We calculate the density, Fermi velocity and mean nearest-neighbour distance of 6 crystals that contain oxygen with WC in Quantum ESPRESSO, and the table below gives the results.

| crystal | structure | density (g/cm³) | mean Fermi velocity (×10⁵ m/s) | mean nearest-neighbour distance (Å) |
|---|---|---|---|---|
| CoO | P4_2/mmc | 6.7 | 1.6 | 1.8566 |
| CuPdO2 | R-3m | 7.6 | 3.0 | 1.9586 |
| VO | rock salt | 6.3 | 4.4 | 2.0675 |
| CuO | P4_2/mmc | 6.2 | 3.1 | 1.9305 |
| CoPdSO | R3m | 7.1 | 2.9 | 2.0193 |
| CoPdO2 | R-3m | 8.1 | 4.7 | 1.9143 |

The mean nearest-neighbour distance ranges from 1.8566 Å for CoO to 2.0675 Å for VO. Sorting by mean nearest-neighbour distance leaves the Fermi velocity without a clear pattern.